For 7 films with (110) faces, the surface energy, work function and density of states near the Fermi level were calculated with PBE using GPAW, and the results are collected in the table below.

\begin{tabular}{lrrrrr}
\hline
crystal & crystal structure & film & surface energy (J/m²) & work function (eV) & DOS within 0.2 eV of the Fermi level (states/eV per atom) \\
\hline
FeNi2Pt(110) & Pmmm & 8.5 Å & 1.72 & 5.09 & 1.08 \\
Al3NiRu(110) & I4mm & 6.5 Å & 1.54 & 4.60 & 0.48 \\
Ti2AlCu(110) & Pmmm & 4.7 Å & 1.68 & 4.51 & 1.37 \\
AlGaAu(110) & half-Heusler & 6.5 Å & 0.88 & 4.45 & 0.41 \\
Al4CuPt(110) & Cmme & 4.5 Å & 1.10 & 4.37 & 0.37 \\
MgPb(110) & P4/mmm & 13.1 Å & 0.44 & 3.83 & 0.48 \\
HfNbCN(110) & P4/mmm & 6.7 Å & 1.49 & 3.01 & 0.44 \\
\hline
\end{tabular}

As a rule, though not without exceptions, the crystals with a higher surface energy are also those with a larger work function. One departure from the trend involves HfNbCN(110) and AlGaAu(110). The surface energy is 1.49 J/m² for HfNbCN(110) and 0.88 J/m² for AlGaAu(110), whereas the work function is 3.01 eV and 4.45 eV respectively, so the work function of HfNbCN(110) is smaller despite its higher surface energy. The work function ranges from 3.01 eV for HfNbCN(110) up to 5.09 eV for FeNi2Pt(110).